## Computed values of distance to the site's neighbours and change in volume per atom for point defects in crystals that contain tellurium

The table below lists the distance to the site's neighbours and change in volume per atom of 11 point defects in crystals that contain tellurium, as calculated with r2SCAN in VASP.

\begin{tabular}{lrrrr}
\hline
crystal & crystal structure & defect & mean distance to neighbours (Å) & change in volume (\%) \\
\hline
Cd2HgTe2Se & P3m1 & 25\% As & 2.64 & -4.0 \\
MgZn2Te3 & P3m1 & 8.33\% P & 2.39 & -3.1 \\
Li2ZrTeO6 & R3 & Se-doped, cell of 40 atoms & 1.82 & -1.9 \\
VAg3Te4 & P-43m & Pt-doped, cell of 32 atoms & 2.60 & -1.7 \\
InTe & rock salt & Zn-doped, cell of 32 atoms & 2.99 & -1.4 \\
Li8TeS3 & Pm-3m & Br-doped, cell of 48 atoms & 2.73 & -1.3 \\
Zr6FeTe2 & P-62m & Br-doped, cell of 27 atoms & 2.98 & -0.9 \\
Hg3Te2Se & I-4m2 & S-doped, cell of 30 atoms & 2.62 & -0.8 \\
HgCdTe2 & R3m & Ga-doped, cell of 28 atoms & 2.69 & -0.3 \\
Cd4TeS3 & P-43m & P-doped, cell of 32 atoms & 2.52 & -0.1 \\
InCuTeS & R3m & Pt-doped, cell of 28 atoms & 2.52 & 0.8 \\
\hline
\end{tabular}

The change in volume per atom ranges from −4.0 % for Cd2HgTe2Se with 25% As to 0.8 % for Pt-doped InCuTeS. If the crystals are sorted by distance to the site's neighbours, the values of change in volume per atom show no recognisable trend. With distance to the site's neighbours values of 2.64 Å and 2.62 Å, Cd2HgTe2Se with 25% As and S-doped Hg3Te2Se are nearly matched, but the change in volume per atom of Cd2HgTe2Se with 25% As (−4.0 %) differs clearly from that of S-doped Hg3Te2Se (−0.8 %). Averaged over the 3 crystals that contain sulfur, the change in volume per atom comes to −0.2 %, against −1.8 % for the crystals that do not.